### Results for crystals of space group Pmm2: longitudinal speed of sound, bulk modulus, mean nearest-neighbour distance and formation energy

Calculated longitudinal speed of sound, bulk modulus, mean nearest-neighbour distance and formation energy for 10 crystals of space group Pmm2 are tabulated here. Method: SevenNet-0, program: SevenNet.

| crystal | longitudinal speed of sound (km/s) | bulk modulus (GPa) | mean nearest-neighbour distance (Å) | formation energy (eV/atom) |
|---|---|---|---|---|
| CrMoN2 | 7.8 | 342 | 2.074 | -0.410 |
| TiMoN2 | 8.7 | 377 | 2.151 | -1.012 |
| RuW2MoC4 | 5.5 | 263 | 2.175 | 0.136 |
| WMoN2 | 6.1 | 335 | 2.183 | -0.317 |
| WMo3C4 | 7.3 | 361 | 2.196 | -0.088 |
| HfMoN2 | 6.5 | 338 | 2.214 | -0.973 |
| ZrMoN2 | 7.5 | 312 | 2.228 | -0.910 |
| CsTiSeO | 3.4 | 36 | 2.347 | -1.655 |
| ZrHf3Se8 | 4.0 | 96 | 2.726 | -1.151 |
| YZrHf2 | 3.2 | 80 | 3.198 | 0.120 |

In most cases a higher longitudinal speed of sound comes with a higher bulk modulus. Not every pair follows this. For ZrMoN2 the longitudinal speed of sound is 7.5 km/s, for HfMoN2 it is 6.5 km/s, yet the bulk modulus of ZrMoN2, at 312 GPa, is lower than the 338 GPa of HfMoN2. The 7 crystals that contain molybdenum have a mean longitudinal speed of sound of 7.1 km/s. The others average 3.5 km/s.